Runs in MACE 0.3.16 with MACE-MPA-0 gave the transverse speed of sound, elastic constant C11 and formation energy of the 9 crystals of two elements listed in the table.

| crystal | structure | transverse speed of sound (km/s) | C11 (GPa) | formation energy (eV/atom) |
|---|---|---|---|---|
| TcW3 | Pm-3n | 2.5 | 583.6 | 0.07 |
| ScZr3 | Cu3Au type | 2.4 | 91.3 | 0.03 |
| VPd3 | Cu3Au type | 3.0 | 261.8 | -0.23 |
| NaH | rock salt | 3.4 | 41.2 | -0.26 |
| Ta3Te4 | P6_3/m | 1.9 | 81.4 | -0.29 |
| ZrCo2 | cubic Laves | 2.3 | 215.4 | -0.31 |
| LiPt3 | Cu3Au type | 2.1 | 242.0 | -0.42 |
| Al3Rh | Cu3Au type | 3.0 | 197.8 | -0.51 |
| SiO2 | P3_221 | 4.1 | 86.2 | -2.97 |

The highest transverse speed of sound in the table was found for SiO2, at 4.1 km/s. The lowest transverse speed of sound was that of Ta3Te4, at 1.9 km/s. The elastic constant C11 and the transverse speed of sound did not follow each other in any clear way here.